I ran SevenNet-l3i5+D3(BJ) calculations in SevenNet for 10 point defects in crystals that contain titanium and collected their defect formation energy and outward shift of the neighbours in the table below.

| crystal | crystal structure | defect | defect formation energy (eV) | mean outward shift of neighbours (Å) |
|---|---|---|---|---|
| BaSrTi2O6 | R3m | Ti vacancy (site 1 of 2), cell of 29 atoms | 14.235 | 0.166 |
| MgTi2P2O10 | P2_1/c | P vacancy, cell of 29 atoms | 12.573 | -0.006 |
| Ba4Ti2PtO10 | Cmce | Ti vacancy, cell of 33 atoms | 12.564 | 0.160 |
| Li8TiO6 | P6_3cm | O vacancy (next to 6 Li and 1 Ti), cell of 29 atoms | 6.981 | 0.165 |
| Mg2TiSiO6 | Cm | O vacancy (next to 1 Si), cell of 29 atoms | 6.140 | -0.111 |
| HfTiPb2O6 | Amm2 | Pb vacancy, cell of 29 atoms | 4.081 | 0.237 |
| ZrTiSe2S2 | P3m1 | S vacancy (next to 3 Zr), −3% biaxial strain in the (0001) plane, cell of 23 atoms | 3.091 | 0.061 |
| Hf4TiSe10 | P-3m1 | Se vacancy (site 4 of 5), cell of 59 atoms | 2.413 | 0.261 |
| Zr2HfTiO8 | I-4 | Ti-on-Zr antisite (8-fold site), cell of 24 atoms | 2.085 | -0.067 |
| TiSn2Se5S | P3m1 | S-on-Se antisite (site 4 of 5), cell of 36 atoms | -0.345 | -0.058 |

Of all entries, the Ti vacancy in BaSrTi2O6 shows the highest defect formation energy (14.235 eV), while the S-on-Se antisite in TiSn2Se5S shows the lowest defect formation energy (-0.345 eV). Knowing the defect formation energy of a crystal in this set tells me little about its outward shift of the neighbours. The defect formation energy of the P vacancy in MgTi2P2O10, 12.573 eV, is close to that of the Ti vacancy in Ba4Ti2PtO10, 12.564 eV. Their outward shifts of the neighbours are not close: -0.006 Å for the P vacancy in MgTi2P2O10 and 0.160 Å for the Ti vacancy in Ba4Ti2PtO10.